## Calculated net spin moment per atom, Fermi velocity and degree of spin polarisation near the Fermi level for crystals that contain iron

The table lists 9 crystals that contain iron with their net spin moment per atom, Fermi velocity and degree of spin polarisation near the Fermi level. I calculated all values with PBEsol in the unnamed plane-wave code.

\begin{tabular}{lrrrr}
\hline
crystal & structure & net moment per atom (μB) & mean Fermi velocity (×10⁵ m/s) & degree of spin polarisation (\%) \\
\hline
FeNi2Ge & P4/mmm & 0.6 & 2.07 & 63 \\
GaFe2Co & F-43m & 1.2 & 2.49 & 34 \\
LiFe3 & Cu3Au type & 1.4 & 3.27 & 13 \\
Fe2PtRu & P4/mmm & 1.4 & 2.16 & 31 \\
AlFe3 & Fm-3m & 1.4 & 2.38 & 32 \\
FeCo2Pd & Pmmm & 1.6 & 2.94 & 66 \\
Fe2Ni & Immm & 1.9 & 3.10 & 47 \\
FeCo & P2\_1/m & 2.1 & 3.13 & 65 \\
Fe2Co & Fmmm & 2.2 & 3.59 & 26 \\
\hline
\end{tabular}

Where the Fermi velocity is higher, the net spin moment per atom is usually larger too. GaFe2Co and Fe2PtRu do not fit the tendency. With 2.49 ×10⁵ m/s against 2.16 ×10⁵ m/s, GaFe2Co has the higher Fermi velocity, while its net spin moment per atom of 1.2 μB is smaller than the 1.4 μB of Fe2PtRu. The tendency also fails for LiFe3 and FeCo2Pd. I get 3.27 ×10⁵ m/s and 2.94 ×10⁵ m/s for the Fermi velocity, so LiFe3 has the higher Fermi velocity, but I get 1.4 μB and 1.6 μB for the net spin moment per atom, so its net spin moment per atom is smaller. Of all entries, Fe2Co shows the highest Fermi velocity, 3.59 ×10⁵ m/s. At the other end is FeNi2Ge, with 2.07 ×10⁵ m/s.